Listed below are work function and density of states near the Fermi level of 12 films with (10-10) faces. All values were calculated with PBE using CP2K. All calculations use structures relaxed with LDA.

```
crystal           crystal structure                     film  work function (eV)  DOS within 0.2 eV of the Fermi level (states/eV per atom)
Zr2HfN3(10-10)                P-3m1                    8.3 Å               3.788                                                       0.47
Hf3CN2(10-10)                 P-3m1                   11.0 Å               3.799                                                       0.25
WMo2(10-10)               CdI2 type                   11.5 Å               4.043                                                       0.68
TiMoN2(10-10)                 P-3m1                    7.3 Å               4.146                                                       0.57
Nb2CN(10-10)                   R-3m                    5.4 Å               4.253                                                       0.46
Ta2NbC3(10-10)                P-3m1                   10.8 Å               4.284                                                       0.40
TaN(10-10)                    P-62m                    7.4 Å               4.288                                                       0.37
CuPtSn2(10-10)                P-3m1                   14.2 Å               4.382                                                       0.41
Al2Fe4Ni3(10-10)                  –  10 Å, Al at the surface               4.406                                                       0.89
Mo3AsP2(10-10)                    –   8 Å, As at the surface               4.627                                                       0.59
LiFeS2(10-10)                 P-3m1                    5.8 Å               4.923                                                       0.42
Ag2F(10-10)               CdI2 type                    5.0 Å               5.905                                                       0.18
```

Work function and density of states near the Fermi level show no clear relation in this table. CuPtSn2(10-10) and Al2Fe4Ni3(10-10) match in work function (4.382 eV against 4.406 eV) but not in density of states near the Fermi level (0.41 states/eV per atom against 0.89 states/eV per atom). Ag2F(10-10) has the largest work function in the table, 5.905 eV. The smallest belongs to Zr2HfN3(10-10), with 3.788 eV.